Mean nearest-neighbour distance and density of states near the Fermi level of crystals of three elements

Below you'll find 10 crystals of three elements with their mean nearest-neighbour distance and density of states near the Fermi level. These are calculated values. The method was vdW-DF3-opt1, run in Quantum ESPRESSO.

```
crystal   structure  mean nearest-neighbour distance (Å)  DOS within 0.2 eV of the Fermi level (states/eV per atom)
SrCd2O3        Cmmm                               2.2355                                                       0.14
Cu3SbS4       I-42m                               2.2953                                                       0.30
SrCu2O3        Cmmm                               2.0115                                                       0.31
Cu3SbSe4      I-42m                               2.4134                                                       0.35
CuPd2Sn      P4/mmm                               2.7657                                                       0.40
Cu3SbTe4      I-42m                               2.5884                                                       0.40
ZrCuGe2      P4/nmm                               2.5960                                                       0.42
Al2Ni3Cu     P4/mmm                               2.4470                                                       0.50
TaNbSi         Fmmm                               2.6008                                                       0.64
Al2CuRu3     P4/mmm                               2.5660                                                       1.12
```

CuPd2Sn comes out with the largest mean nearest-neighbour distance, 2.7657 Å. At the other end is SrCu2O3, with 2.0115 Å. Crystals with a larger mean nearest-neighbour distance mostly have a higher density of states near the Fermi level as well. It is a tendency, not a strict rule. Compare CuPd2Sn with Al2CuRu3. CuPd2Sn has the larger mean nearest-neighbour distance of the two, 2.7657 Å against 2.5660 Å. Its density of states near the Fermi level is still lower, 0.40 states/eV per atom against 1.12 states/eV per atom. Likewise, Cu3SbTe4 and Al2Ni3Cu do not follow it. For mean nearest-neighbour distance, Cu3SbTe4 comes out at 2.5884 Å and Al2Ni3Cu at 2.4470 Å, so Cu3SbTe4 has the larger mean nearest-neighbour distance. For density of states near the Fermi level, Cu3SbTe4 gives 0.40 states/eV per atom and Al2Ni3Cu gives 0.50 states/eV per atom, so the density of states near the Fermi level of Cu3SbTe4 is lower. With 2.5960 Å and 2.5660 Å, ZrCuGe2 and Al2CuRu3 are close in mean nearest-neighbour distance. In density of states near the Fermi level they are not, at 0.42 states/eV per atom against 1.12 states/eV per atom. The series Cu3SbS4 2.2953 Å, Cu3SbSe4 2.4134 Å, Cu3SbTe4 2.5884 Å changes only one element, down the periodic table. The mean nearest-neighbour distance rises throughout.